We ran PBEsol calculations in the unnamed plane-wave code for 9 point defects in crystals that contain yttrium. The table shows the resulting change in volume per atom, distance to the site's neighbours and density of states near the Fermi level.

```
crystal    crystal structure                      defect  change in volume (%)  mean distance to neighbours (Å)  DOS within 0.4 eV of the Fermi level (states/eV per atom)
Y4TeSe2                 R-3m                       25% P                −0.411                             2.75                                                       0.62
YMgAg                  P-62m  Ga-doped, cell of 27 atoms                −0.319                             3.00                                                       0.82
YAlRu3Si               P-6m2  Lu-doped, cell of 36 atoms                −0.242                             3.29                                                       0.92
LaYZn5Pd5               P3m1  Ga-doped, cell of 36 atoms                 0.258                             2.66                                                       0.43
Y3Ge5                  P-62c  Ca-doped, cell of 32 atoms                 0.541                             3.12                                                       0.34
YSi3                  I4/mmm  As-doped, cell of 32 atoms                 0.761                             2.68                                                       0.38
YC2                   I4/mmm   B-doped, cell of 24 atoms                 0.928                             1.41                                                       0.25
YNbN2               P6_3/mmc  Zr-doped, cell of 32 atoms                 1.013                             2.27                                                       0.13
SrYCoO4                 I4mm  Ba-doped, cell of 35 atoms                 1.306                             2.67                                                       0.28
```

Compare the change in volume per atom and density of states near the Fermi level columns. Mostly, where the change in volume per atom is larger, the density of states near the Fermi level is lower. Not all crystals follow it. Lu-doped YAlRu3Si has a larger change in volume per atom than Y4TeSe2 with 25% P, −0.242 % versus −0.411 %. Its density of states near the Fermi level, however, is higher: 0.92 states/eV per atom versus 0.62 states/eV per atom. Zr-doped YNbN2 has the lowest density of states near the Fermi level of all entries. Lu-doped YAlRu3Si has the highest density of states near the Fermi level.